# Calculated densities of states near the Fermi level of crystals of space group Fmmm

Calculations with PBEsol in ABINIT provided the densities of states near the Fermi level for the 6 crystals of space group Fmmm in the following table. The column of mean atomic mass derives from the chemical formula rather than from the calculations.

| crystal | mean atomic mass (u) | DOS within 0.2 eV of the Fermi level (states/eV per atom) |
|---|---|---|
| AlW2 | 131.55 | 0.54 |
| Re2W | 185.42 | 0.93 |
| W3Mo2 | 148.68 | 0.51 |
| WMo4 | 113.53 | 0.59 |
| Ta2WMo2 | 147.53 | 0.55 |
| ReMo2 | 126.04 | 0.88 |

The mean atomic mass and the density of states near the Fermi level show no clear relation in this table. Among these crystals, the highest density of states near the Fermi level belongs to Re2W, at 0.93 states/eV per atom, and the lowest to W3Mo2, at 0.51 states/eV per atom.